The table below gives the surface energy and mean nearest-neighbour distance of 16 films with (100) faces, as calculated with PET-OMAD-S in UPET.

| crystal | crystal structure | film | surface energy (J/m²) | mean nearest-neighbour distance (Å) |
|---|---|---|---|---|
| Ag3Sn(100) | Pmmn | 7.2 Å | 0.77 | 2.90 |
| Al2Ru(100) | I4/mmm | 6.2 Å | 2.49 | 2.52 |
| TiW2(100) | Fmmm | 4.7 Å | 3.30 | 2.57 |
| CuBiTeO(100) | P4/nmm | 6.1 Å | 0.50 | 2.36 |
| Mg2ZnO3(100) | C2/m | 19.2 Å | 0.83 | 2.11 |
| InPt2As(100) | Pmn2_1 | 3.7 Å | 0.87 | 2.50 |
| AgIrSi2(100) | Pmn2_1 | 3.6 Å | 1.30 | 2.39 |
| Re2SiGe(100) | P2_1 | 9.6 Å | 2.12 | 2.46 |
| TaMo(100) | Cmmm | 8.0 Å | 3.35 | 2.67 |
| NbWO4(100) | Cmmm | 14.1 Å | 1.56 | 1.96 |
| Al2In3As5(100) | Imm2 | 4.2 Å | 0.54 | 2.49 |
| InTe(100) | C2/m | 11.5 Å | 0.42 | 2.93 |
| CoNiSi2(100) | P2_1 | 13.4 Å | 1.98 | 2.26 |
| ScVSi2(100) | Pmn2_1 | 5.4 Å | 1.72 | 2.47 |
| TaAs2(100) | C2/m | 4.1 Å | 1.17 | 2.60 |
| Sc4AlN5(100) | C2/m | 13.5 Å | 3.42 | 2.09 |

No clear tendency is found when the mean nearest-neighbour distance is compared with the surface energy in this set. Of all crystals listed, InTe(100) has the largest mean nearest-neighbour distance, at 2.93 Å, and NbWO4(100) the smallest, at 1.96 Å.